# Density and mean nearest-neighbour distance of crystals of four elements

The 8 crystals of four elements in the table come with their density and mean nearest-neighbour distance. These are PET-OMat-S results from UPET 0.3.1. The mean atomic mass follows directly from each formula.

\begin{tabular}{lrrr}
\hline
crystal & density (g/cm³) & mean atomic mass (u) & mean nearest-neighbour distance (Å) \\
\hline
Pb4TeSe2S (Pmmm) & 7.771 & 143 & 3.07 \\
CuIrWMo (Pmm2) & 15.268 & 134 & 2.71 \\
AlAgPtRu (P4\_2/mmc) & 11.798 & 108 & 2.71 \\
Ge2BiSb3S8 (C222) & 4.855 & 70 & 2.73 \\
Ti4In2BO (P-3m1) & 5.946 & 56 & 2.37 \\
NbCr2RuN2 (P4mm) & 8.206 & 54 & 2.01 \\
TiTa2NbO8 (Cmmm) & 7.369 & 53 & 2.03 \\
K2NaMoF6 (Fm-3m) & 3.149 & 31 & 2.30 \\
\hline
\end{tabular}

The mean nearest-neighbour distance ranges from 2.01 Å for NbCr2RuN2 to 3.07 Å for Pb4TeSe2S. A larger mean nearest-neighbour distance mostly goes with a higher mean atomic mass here.

K2NaMoF6 and NbCr2RuN2 go against this tendency. K2NaMoF6 has the larger mean nearest-neighbour distance (2.30 Å against 2.01 Å), but its mean atomic mass is lower (31 u against 54 u). CuIrWMo has a mean nearest-neighbour distance of 2.71 Å and Ge2BiSb3S8 one of 2.73 Å. Their mean atomic mass values, 134 u and 70 u, lie well apart.